The table gives mean nearest-neighbour distance, transverse speed of sound and elastic constant C12 for 14 crystals that contain yttrium, calculated with MACE-MPA-0 in MACE 0.3.16.

\begin{tabular}{lrrr}
\hline
crystal & mean nearest-neighbour distance (Å) & transverse speed of sound (km/s) & C12 (GPa) \\
\hline
YTaSi2O8 (I-4m2) & 1.74 & 3.953 & 69 \\
YNbSiGeO8 (I-4m2) & 1.79 & 3.948 & 76 \\
LaYAl2O6 (P-3m1) & 1.96 & 2.699 & 138 \\
YGaO3 (cubic perovskite) & 2.08 & 3.925 & 124 \\
Y2ZnO4 (R3m) & 2.12 & 2.996 & 133 \\
Y3Sc2In3O12 (R3) & 2.15 & 3.369 & 132 \\
YSc2In2N5 (R-3m) & 2.33 & 3.876 & 108 \\
LuYCu6 (R-3m) & 2.55 & 1.902 & 71 \\
YMn6Si2Ge2Sn2 (P6/mmm) & 2.60 & 3.311 & 63 \\
YAs (rock salt) & 2.92 & 3.030 & 29 \\
Y3Zn2Pd (P4/mmm) & 3.06 & 2.269 & 49 \\
LuYBiSb (R3m) & 3.08 & 1.976 & 31 \\
Y3Zn2Ag (P4/mmm) & 3.11 & 2.318 & 45 \\
YSb (rock salt) & 3.11 & 2.467 & 18 \\
\hline
\end{tabular}

A larger mean nearest-neighbour distance tends to go with a lower elastic constant C12, though not in every case. Y3Sc2In3O12 goes against this. Its mean nearest-neighbour distance is larger than that of YTaSi2O8 (2.15 Å against 1.74 Å), yet its elastic constant C12 is higher (132 GPa against 69 GPa). Y2ZnO4 is another exception. It has the larger mean nearest-neighbour distance (2.12 Å against 1.79 Å for YNbSiGeO8), yet its elastic constant C12 is higher, at 133 GPa against 76 GPa. Taking the 6 crystals that contain oxygen, the elastic constant C12 averages 112 GPa, against 52 GPa for the remainder.